# Table of density of states near the Fermi level and mean nearest-neighbour distance, crystals that contain tungsten

Below are 7 crystals that contain tungsten. For each, density of states near the Fermi level and mean nearest-neighbour distance were calculated with RPBE, using the unnamed code.

| crystal | DOS within 0.2 eV of the Fermi level (states/eV per atom) | mean nearest-neighbour distance (Å) |
|---|---|---|
| NbW2Mo (Pmmm) | 0.43 | 2.7808 |
| TiWPC (R3m) | 0.55 | 2.2430 |
| TiWBC (R3m) | 0.39 | 2.2030 |
| WMoN (P2/m) | 0.57 | 2.1631 |
| TiWCN (R3m) | 0.34 | 2.1460 |
| TiWCO (R3m) | 0.26 | 2.1054 |
| WSiO4 (Cmmm) | 0.24 | 1.8405 |

- A higher density of states near the Fermi level mostly goes with a larger mean nearest-neighbour distance.
- Compare WMoN and NbW2Mo. For WMoN, the density of states near the Fermi level is 0.57 states/eV per atom, for NbW2Mo it is 0.43 states/eV per atom. So the density of states near the Fermi level of WMoN is higher. But the mean nearest-neighbour distance of WMoN, 2.1631 Å, is smaller than that of NbW2Mo, 2.7808 Å.
- The density of states near the Fermi level is highest for WMoN (0.57 states/eV per atom) and lowest for WSiO4 (0.24 states/eV per atom).